Calculations with HSE06@PBE in GPAW gave the maximum atomic spin moment and maximum gap near the Fermi level shown below for 14 point defects in crystals that contain nitrogen. Structural relaxation was done separately, with LDA, prior to these calculations.

```
crystal,crystal structure,defect,max. spin moment of an atom (μB),max. gap near the Fermi level (eV)
GaN,zinc blende,"Ga vacancy, cell of 31 atoms",0.22,1.646
Ga3AlN4,Cmm2,"Al vacancy, +1% biaxial strain in the (110) plane, cell of 31 atoms",0.23,1.824
SiGeN2O,Cm,"N vacancy (next to 2 Ge and 1 Si), cell of 29 atoms",0.12,1.931
MgGeN2,Pna2_1,6.25% C,0.22,1.952
Mg2SiSnN4,I-4,"N interstitial, cell of 33 atoms",0.20,2.174
AlBN2,P-4m2,"N vacancy, −1.2% biaxial strain in the (001) plane, cell of 63 atoms",0.05,2.293
Si9Ge3N16,P1,"N vacancy (site 8 of 16), cell of 27 atoms",0.16,2.326
GaAl3N4,P-43m,"Al vacancy, cell of 31 atoms",0.22,2.523
Si5GeN8,Pm,"C-doped, cell of 42 atoms",0.22,2.662
Si2GeN4,P2_1/m,"C-doped, cell of 28 atoms",0.22,2.889
Al5GaN6,Cm,"Al vacancy (site 5 of 5), cell of 35 atoms",0.22,3.033
Si3N4,P31c,"C-doped, cell of 28 atoms",0.23,3.204
MgSiN2,Pna2_1,"C-doped, cell of 32 atoms",0.19,3.391
Si2N2O,Cmc2_1,"Cl-doped, cell of 30 atoms",0.17,4.504
```

For these crystals, the maximum gap near the Fermi level is not a useful indicator of the maximum atomic spin moment. The extremes of maximum gap near the Fermi level are 4.504 eV for Cl-doped Si2N2O and 1.646 eV for the Ga vacancy in GaN. For the 8 crystals that contain silicon, the mean maximum gap near the Fermi level is 2.885 eV, compared with 2.212 eV for the others.